**Computed gap between filled and empty levels, change in volume per atom, maximum atomic spin moment and distance to the site's neighbours across point defects in crystals that contain oxygen**

This entry collects 12 point defects in crystals that contain oxygen. For each one, the gap between filled and empty levels, change in volume per atom, maximum atomic spin moment and distance to the site's neighbours were calculated with r2SCAN, and the runs were done in the unnamed plane-wave code.

| crystal | crystal structure | defect | gap between filled and empty levels (eV) | change in volume (%) | max. spin moment of an atom (μB) | mean distance to neighbours (Å) |
|---|---|---|---|---|---|---|
| LaAlO3 | R-3c | 12.5% Pb | 0.544 | 6.57 | 0.23 | 2.21 |
| LiTaO3 | R3c | Zn-doped, cell of 40 atoms | 0.500 | 0.60 | 0.78 | 2.06 |
| HfO2 | P4_2/nmc | 6.25% V | 0.796 | 0.27 | 0.82 | 1.82 |
| TiO2 | I4_1/amd | Y-doped, cell of 54 atoms | 0.138 | 2.56 | 0.19 | 2.17 |
| AlWO4 | C2/m | Br-doped, cell of 36 atoms | 0.181 | 5.59 | 0.19 | 2.36 |
| InBiO3 | R3c | Ti-doped, cell of 40 atoms | 0.672 | -3.12 | 0.76 | 2.13 |
| NiO | rock salt | H-doped, cell of 32 atoms | 0.000 | -0.88 | 1.69 | 2.05 |
| LiSiBO4 | I-4 | Zn-doped, cell of 35 atoms | 0.000 | 5.75 | 0.14 | 1.86 |
| SrSiO3 | C2/c | Ga-doped, cell of 30 atoms | 0.034 | 1.90 | 0.26 | 1.83 |
| SiO2 | I-42d | 6.25% Li | 0.000 | 2.64 | 0.55 | 1.83 |
| BaCu3O4 | Cmmm | 8.33% Li | 0.000 | -0.40 | 0.54 | 1.99 |
| Sc2AlGaO6 | Cm | 25% Mg | 0.505 | -1.08 | 0.62 | 1.96 |

By and large, the maximum atomic spin moment and the change in volume per atom move in opposite directions here: where the maximum atomic spin moment is larger, the change in volume per atom is usually smaller. HfO2 with 6.25% V runs against this trend. Its maximum atomic spin moment is larger than that of Sc2AlGaO6 with 25% Mg (0.82 μB against 0.62 μB), yet its change in volume per atom is larger (0.27 % against -1.08 %). There is also an exception in Zn-doped LiTaO3 relative to BaCu3O4 with 8.33% Li. Its maximum atomic spin moment of 0.78 μB is larger than the 0.54 μB of BaCu3O4 with 8.33% Li, but its change in volume per atom of 0.60 % is larger than BaCu3O4 with 8.33% Li's -0.40 %. At 1.69 μB, H-doped NiO tops the table in maximum atomic spin moment, while Zn-doped LiSiBO4 sits at the bottom with 0.14 μB.